## The change in volume per atom, distance to the site's neighbours and density of states near the Fermi level of point defects in crystals that contain silicon

For 10 point defects in crystals that contain silicon, the change in volume per atom, distance to the site's neighbours and density of states near the Fermi level given below were calculated with PBE using VASP.

```
crystal,crystal structure,defect,change in volume (%),mean distance to neighbours (Å),DOS within 0.4 eV of the Fermi level (states/eV per atom)
LaRuSi,P4/nmm,"Ge-doped, cell of 24 atoms",0.45,2.53,0.7
Cr3Si,Pm-3n,12.5% As,0.53,2.55,0.7
Zr2TiPtSi4,Pm,12.5% Zn,-2.09,2.69,0.5
SiSn,R3m,20% Ga,0.84,2.64,0.2
Si4GeSnC4,P3m1,"B-doped, cell of 30 atoms",1.57,2.01,0.1
Si7C,R3,"As-doped, cell of 32 atoms",3.44,2.46,0.2
HfTaSi,Fmmm,8.33% Nb,0.07,3.10,0.5
Pd4Si3Ge,R3,"As-doped, cell of 32 atoms",0.30,2.87,0.4
SrAg2Si2,I4/mmm,"Ge-doped, cell of 25 atoms",0.72,2.41,0.3
Si3GeC2,Cmc2_1,"P-doped, cell of 24 atoms",5.69,2.24,0.2
```

Where the distance to the site's neighbours is larger, the change in volume per atom is usually smaller. Take SiSn with 20% Ga and Ge-doped LaRuSi. The distance to the site's neighbours of SiSn with 20% Ga is larger, 2.64 Å against 2.53 Å, but its change in volume per atom, 0.84 %, is larger than that of Ge-doped LaRuSi, 0.45 %. A mean change in volume per atom of 3.57 % applies to the 3 crystals that contain carbon, while the rest average 0.12 %.